Mean nearest-neighbour distance and work function in a set of films that contain cobalt

Below are mean nearest-neighbour distance and work function for 21 films that contain cobalt. They come from calculations with PBEsol, carried out in Quantum ESPRESSO.

\begin{tabular}{lrrrr}
\hline
crystal & crystal structure & film & mean nearest-neighbour distance (Å) & work function (eV) \\
\hline
CoRuSi2(110) & P4/mmm & 4.1 Å & 2.36 & 5.067 \\
BaCoNiAs2(100) & I-4m2 & 4.0 Å & 2.42 & 4.333 \\
CoRh(11-20) & WC type & 9.2 Å & 2.47 & 4.587 \\
ZrCo2Si2(100) & I4/mmm & 7.4 Å & 2.32 & 4.599 \\
Fe3Co(010) & Cmmm & 4.0 Å & 2.36 & 4.940 \\
LaCoAgGe2(100) & I-4m2 & 8.4 Å & 2.52 & 3.624 \\
MnCoGe(11-20) & P6\_3/mmc & 4.0 Å & 2.44 & 4.666 \\
CoNiPt(010) & Imm2 & 3.6 Å & 2.42 & 5.042 \\
CoNi2IrSi4(010) & – & 12 Å, Ir at the surface & 2.27 & 4.656 \\
Sc3CoC4(100) & Immm & 3.4 Å & 1.77 & 3.167 \\
TiCoSi4(010) & Amm2 & 6.9 Å & 2.35 & 4.591 \\
MnBe2Co(110) & Heusler & 5.6 Å & 2.23 & 5.009 \\
Fe4Co(001) & I4/mmm & 7.0 Å & 2.42 & 3.980 \\
FeCo(010) & Cmmm & 4.0 Å & 2.36 & 5.018 \\
Co3Si(0001) & P6\_3/mmc & 7.9 Å & 2.41 & 5.015 \\
CoO(001) & rock salt & 16.7 Å & 2.03 & 4.399 \\
Co2Cu5(0001) & – & 14 Å, Co at the surface & 2.50 & 5.284 \\
CoCuRu(001) & – & 11 Å, Ru at the surface & 2.45 & 5.346 \\
Co2Rh(001) & Immm & 11.5 Å & 2.47 & 4.497 \\
Fe3Co2(010) & Fmmm & 7.9 Å & 2.39 & 5.049 \\
CoW3Mo(100) & – & 13 Å, Co at the surface & 2.52 & 4.962 \\
\hline
\end{tabular}

CoCuRu(001) has the largest work function here, at 5.346 eV, and Sc3CoC4(100) the smallest, at 3.167 eV. There is no clear link between mean nearest-neighbour distance and work function in this set.